The table lists the mean nearest-neighbour distance and band gap of 17 crystals that contain zinc, calculated with r2SCAN in GPAW.

| crystal | structure | mean nearest-neighbour distance (Å) | band gap (eV) |
|---|---|---|---|
| Mg3ZnO4 | P-6m2 | 2.01 | 3.01 |
| ZnAg2SiS4 | I-4 | 2.27 | 2.09 |
| Mg2ZnCdS2O2 | Pm | 2.10 | 1.86 |
| MgZnTe2 | P3m1 | 2.68 | 1.84 |
| Zn3CdSe2S2 | Cmm2 | 2.40 | 1.81 |
| Mg3ZnTeSe2S | Amm2 | 2.53 | 1.44 |
| ZnBeTeS | R3m | 2.34 | 1.38 |
| Zn2CdO3 | P3m1 | 1.99 | 0.45 |
| ZnCd3Te2SeS | Pm | 2.60 | 0.32 |
| ZnHgSeS | R3m | 2.45 | 0.27 |
| ZnGa2 | fluorite | 2.60 | 0.00 |
| ZnHgSb | P4/nmm | 2.89 | 0.00 |
| CdZnS2 | P4/mmm | 2.64 | 0.00 |
| HfZn2 | cubic Laves | 2.73 | 0.00 |
| Zn5SnTeSe5 | P3m1 | 2.49 | 0.00 |
| ZnTe | rock salt | 2.86 | 0.00 |
| ZnPb2TeSe2 | I4/mmm | 2.81 | 0.00 |

In most cases, the mean nearest-neighbour distance is smaller where the band gap is larger. MgZnTe2 runs against this: its band gap is larger than that of ZnHgSeS (1.84 eV against 0.27 eV), yet its mean nearest-neighbour distance is larger (2.68 Å against 2.45 Å).

Mg2ZnCdS2O2 (1.86 eV) and MgZnTe2 (1.84 eV) match in band gap. Their mean nearest-neighbour distance differs: 2.10 Å for Mg2ZnCdS2O2, 2.68 Å for MgZnTe2. ZnHgSb has the largest mean nearest-neighbour distance in the table (2.89 Å), and Zn2CdO3 has the smallest mean nearest-neighbour distance (1.99 Å).